### Table of electronic permittivity and effective electron mass for crystals that contain oxygen

Here I have collected electronic permittivity and effective electron mass for 11 crystals that contain oxygen. All values were calculated with PBE, using VASP 6.6.1.

| crystal | structure | electronic relative permittivity | electron mass (mₑ) |
|---|---|---|---|
| Li3AgO3 | P4_2/mnm | 5.2 | 1.1 |
| GeSiO3 | Amm2 | 4.6 | 0.6 |
| Li2BiSbO6 | R3 | 4.3 | 0.5 |
| Si2CO6 | C2 | 2.7 | 0.5 |
| ScGa2InO6 | R3 | 4.7 | 0.3 |
| ZnAl2O4 | spinel | 3.5 | 0.3 |
| Zr2HfSiO8 | Cmm2 | 4.8 | 1.0 |
| TaNbAs2O10 | P4mm | 4.3 | 0.5 |
| SiGeO4 | P-42_1m | 3.9 | 0.3 |
| ZrHf3O8 | I-42m | 5.1 | 0.9 |
| HfO2 | Pca2_1 | 5.0 | 2.0 |

Taking the 3 crystals that contain hafnium separately, their mean effective electron mass comes to 1.3 mₑ, while the others average 0.5 mₑ. Crystals with a larger effective electron mass tend to have a higher electronic permittivity as well, though not in every case. For Si2CO6 and ScGa2InO6 the order is different: Si2CO6 has the larger effective electron mass (0.5 mₑ versus 0.3 mₑ), while its electronic permittivity (2.7) is lower than that of ScGa2InO6 (4.7).